Overview of the calculated maximum gap near the Fermi level, distance to the site's neighbours and change in volume per atom of point defects in crystals that contain antimony

The table reports maximum gap near the Fermi level, distance to the site's neighbours and change in volume per atom for 10 point defects in crystals that contain antimony. These values were not measured but calculated, with r2SCAN+rVV10 in the unnamed code.

| crystal | crystal structure | defect | max. gap near the Fermi level (eV) | mean distance to neighbours (Å) | change in volume (%) |
|---|---|---|---|---|---|
| KSbO3 | R-3 | Pb-doped, cell of 40 atoms | 3.3 | 2.7103 | 1.6 |
| Cs3K2AgSb2 | R-3m | Cd-doped, cell of 32 atoms | 1.4 | 2.7144 | 1.4 |
| Zr3Ni3Sb4 | I-43d | Pt-doped, cell of 40 atoms | 0.5 | 2.7418 | 1.1 |
| Sb2TeSe2 | R3m | Bi-doped, cell of 35 atoms | 0.5 | 2.9564 | 0.6 |
| SbI3 | R-3 | Pb-doped, −0.5% biaxial strain in the (0001) plane, cell of 32 atoms | 2.3 | 3.1649 | 0.0 |
| Ge4Sb2Te7 | R-3m | Cl-doped, cell of 52 atoms | 0.4 | 3.0499 | -0.1 |
| GaAlSb2 | I-42d | As-doped, cell of 32 atoms | 0.9 | 2.5051 | -1.5 |
| Ge2Sb4Te7Se | Cm | Cd-doped, cell of 28 atoms | 0.3 | 3.0053 | -1.5 |
| Sb2Te3 | R-3m | Si-doped, cell of 35 atoms | 0.3 | 2.9234 | -1.6 |
| Sn2Sb2Te4S | P-3m1 | Ge-doped, cell of 36 atoms | 0.3 | 3.0355 | -1.8 |

- The 5 crystals that contain tellurium have a mean maximum gap near the Fermi level of 0.4 eV, compared with 1.7 eV for the remaining crystals.
- A broad positive relation between maximum gap near the Fermi level and change in volume per atom is seen: the crystals with a larger maximum gap near the Fermi level mostly show a larger change in volume per atom.
- Counter to the trend, Pb-doped SbI3 shows a change in volume per atom of 0.0 %, which is smaller than the 1.1 % found for Pt-doped Zr3Ni3Sb4, even though Pb-doped SbI3 has the larger maximum gap near the Fermi level (2.3 eV against 0.5 eV).